### Table of minimum optical phonon frequency and effective hole mass for crystals that contain oxygen

The table lists the minimum optical phonon frequency and effective hole mass of 11 crystals that contain oxygen, which we calculate with PBEsol in GPAW.

| crystal | min. optical phonon at Γ (cm⁻¹) | hole mass (mₑ) |
|---|---|---|
| BaO2 (I4/mmm) | 163.88 | 2.966 |
| RbNaO (P4/nmm) | -104.12 | 2.848 |
| ZrTeO4 (Cmmm) | -253.36 | 2.494 |
| Ba2SrSO6 (Fm-3m) | 114.45 | 1.939 |
| CdGeO3 (R-3c) | 50.55 | 1.920 |
| RbBrO3 (R3m) | 74.46 | 1.902 |
| Cd4SiGeO8 (P3m1) | 16.54 | 1.358 |
| TaSbO4 (Cmmm) | -186.82 | 1.257 |
| CaHfO3 (cubic perovskite) | -164.31 | 1.245 |
| Ba2TiPbO6 (Fm-3m) | 41.46 | 1.117 |
| Ag4SO (P-43m) | 18.46 | 0.418 |

Ag4SO gives the smallest effective hole mass we find in this table, 0.418 mₑ, while BaO2 gives the largest effective hole mass, 2.966 mₑ. In this table, minimum optical phonon frequency and effective hole mass show no clear relation. Negative values in the phonon table stand for imaginary frequencies. They tell us that this form of the structure is not stable.